Films with (100) faces: surface energy and work function

We ran PBEsol calculations in Quantum ESPRESSO for 10 films with (100) faces, and the table gives their surface energy and work function.

```
crystal          crystal structure    film  surface energy (J/m²)  work function (eV)
Hf3Ge2(100)                 P4/mbm   7.1 Å                   2.38               3.976
WMo3C4(100)                   Imm2   7.2 Å                   3.84               4.431
Na2LiTe3(100)                 Cmcm  14.1 Å                   0.30               3.779
RuRe3(100)                    Imm2   8.2 Å                   3.72               4.577
TiNb(100)                     Cmmm   4.8 Å                   2.10               3.605
NbAs(100)                   I4_1md   6.9 Å                   2.47               4.638
TiTaSi2Ge2(100)                 C2   8.5 Å                   1.90               4.383
TiAl2Cu(100)                Pmn2_1   8.2 Å                   1.76               4.377
La2CuO4(100)                I4/mmm   7.9 Å                   1.08               4.596
RuO2(100)                 P4_2/mnm   4.5 Å                   1.70               5.401
```

In this table, the work function and the surface energy are not related in any clear way. The work function hardly differs between WMo3C4(100) and TiAl2Cu(100), at 4.431 eV and 4.377 eV, while the surface energy is 3.84 J/m² for WMo3C4(100) and 1.76 J/m² for TiAl2Cu(100).